Below are 11 selenium-doped crystals with their maximum gap near the Fermi level and maximum atomic spin moment. All values are calculated, with HSE06@PBE in GPAW 26.7.0. Before the calculations, the crystal structures had been relaxed with PBE.

| crystal | crystal structure | defect | max. gap near the Fermi level (eV) | max. spin moment of an atom (μB) |
|---|---|---|---|---|
| CsRbCl2O6 | R3m | Se-doped, cell of 30 atoms | 4.4 | 0.145 |
| BaSrCl2F2 | Imma | Se-doped, cell of 24 atoms | 3.8 | 0.350 |
| LiBr | I4/mmm | Se-doped, +2% biaxial strain in the (001) plane, cell of 32 atoms | 3.8 | 0.315 |
| LiCl | wurtzite | Se-doped, cell of 36 atoms | 3.5 | 0.347 |
| Mg2ZnCl6 | – | Se-doped, sheet, cell of 27 atoms | 3.5 | 0.333 |
| BaMgCl2F2 | Cm | Se-doped, cell of 24 atoms | 3.4 | 0.308 |
| Na2HCl | C2/m | Se-doped, +0.5% biaxial strain in the (10-10) plane, cell of 36 atoms | 3.1 | 0.333 |
| Cs2LiCl3 | Cmcm | Se-doped, cell of 24 atoms | 3.1 | 0.356 |
| Si2N2O | Cmc2_1 | Se-doped, cell of 30 atoms | 2.9 | 0.240 |
| KIO4 | I4_1/a | Se-doped, cell of 24 atoms | 2.6 | 0.145 |
| NaBiCl2F2 | P4mm | Se-doped, cell of 24 atoms | 1.8 | 0.319 |

Of the crystals listed, Se-doped CsRbCl2O6 has the largest maximum gap near the Fermi level (4.4 eV) and Se-doped NaBiCl2F2 the smallest maximum gap near the Fermi level (1.8 eV). There is no clear tendency linking the maximum atomic spin moment with the maximum gap near the Fermi level among these crystals. I would point to Se-doped LiBr and Se-doped NaBiCl2F2, whose maximum atomic spin moment is 0.315 μB and 0.319 μB, nearly the same, while the maximum gap near the Fermi level is 3.8 eV for Se-doped LiBr and 1.8 eV for Se-doped NaBiCl2F2.